The volume per atom and density tabulated here were calculated for 12 crystals that contain barium. The calculations used PBE and were run in the unnamed plane-wave code. The mean atomic mass listed here requires no calculation beyond averaging the atomic masses in the formula.

| crystal | structure | volume per atom (Å³) | density (g/cm³) | mean atomic mass (u) |
|---|---|---|---|---|
| BaCaNbFeO6 | F-43m | 13.1 | 5.4 | 42.2 |
| BaNaZrBiO6 | F-43m | 14.8 | 6.2 | 55.7 |
| Ba3SrAg8As8 | I4/mmm | 23.8 | 6.9 | 98.1 |
| Ba2SrZr3O9 | Pmm2 | 14.9 | 5.8 | 52.0 |
| Ba3Nb2MnO9 | P-3m1 | 14.3 | 6.2 | 53.1 |
| BaAl4Si3 | P4/mmm | 21.6 | 3.2 | 41.2 |
| Ba6BiSbN2 | P-6m2 | 34.3 | 5.7 | 118.3 |
| BaNaAgSnSe4 | C2 | 29.9 | 4.9 | 87.8 |
| BaZnSeO | Pm | 23.2 | 5.3 | 74.4 |
| Ba3P4 | Fdd2 | 30.5 | 4.2 | 76.6 |
| BaSrTi2O6 | P4mm | 12.8 | 5.4 | 41.7 |
| KBa2AsBr2 | P-6m2 | 39.2 | 3.9 | 91.4 |

The volume per atom ranges from 12.8 Å³ for BaSrTi2O6 up to 39.2 Å³ for KBa2AsBr2. Crystals with a higher mean atomic mass tend, on the whole, to have a larger volume per atom as well. An exception is Ba3Nb2MnO9 compared with BaAl4Si3: although the mean atomic mass of Ba3Nb2MnO9 is higher (53.1 u against 41.2 u), its volume per atom is smaller (14.3 Å³ against 21.6 Å³). Among the crystals that contain oxygen, 6 in all, the mean volume per atom comes to 15.5 Å³, whereas the other entries give a mean of 29.9 Å³.